# Crystals of space group Imm2: density and volume per atom

This exercise uses 17 crystals of space group Imm2. Their density and volume per atom come from calculations with MACE-MPA-0 in MACE 0.3.16. The mean atomic mass needs no calculation of the crystal. The formula is enough.

| crystal | density (g/cm³) | mean atomic mass (u) | volume per atom (Å³) |
|---|---|---|---|
| La3Lu | 7.007 | 147.9 | 35.1 |
| GaIn2BiSb2 | 5.961 | 125.3 | 34.9 |
| In3As2N | 5.835 | 84.7 | 24.1 |
| La2Al2GaAs | 5.608 | 79.4 | 23.5 |
| BaAl2Ga2 | 4.696 | 66.1 | 23.4 |
| Na2Sb2SeO3 | 4.274 | 52.1 | 20.2 |
| MgCdSn2O4 | 5.116 | 54.8 | 17.8 |
| Mg2CdSnO4 | 4.353 | 43.0 | 16.4 |
| HfTi3Si8 | 5.113 | 45.6 | 14.8 |
| NiPtMo | 13.808 | 116.6 | 14.0 |
| Al3AsN2 | 3.728 | 30.6 | 13.7 |
| TiSnPb2O6 | 8.245 | 67.7 | 13.6 |
| Ti3GeO8 | 3.978 | 28.7 | 12.0 |
| Co8SiGe3 | 8.665 | 59.8 | 11.5 |
| HfTi3NbN5 | 7.791 | 48.5 | 10.3 |
| ZrTiCrN3 | 6.330 | 38.9 | 10.2 |
| B3PN2 | 3.132 | 15.2 | 8.1 |

The density ranges from 3.132 g/cm³ for B3PN2 to 13.808 g/cm³ for NiPtMo. The mean atomic mass and the density mostly rise together. A crystal with a higher mean atomic mass usually has a higher density. The trend fails for BaAl2Ga2 and ZrTiCrN3. Their mean atomic mass values are 66.1 u and 38.9 u. Their density values are 4.696 g/cm³ and 6.330 g/cm³. The density of BaAl2Ga2 is lower, although its mean atomic mass is higher. The volume per atom of BaAl2Ga2 is 23.4 Å³, and that of ZrTiCrN3 is 10.2 Å³. Density is mean atomic mass over volume per atom. The larger volume more than makes up for the heavier atoms, so BaAl2Ga2 is the less dense of the two.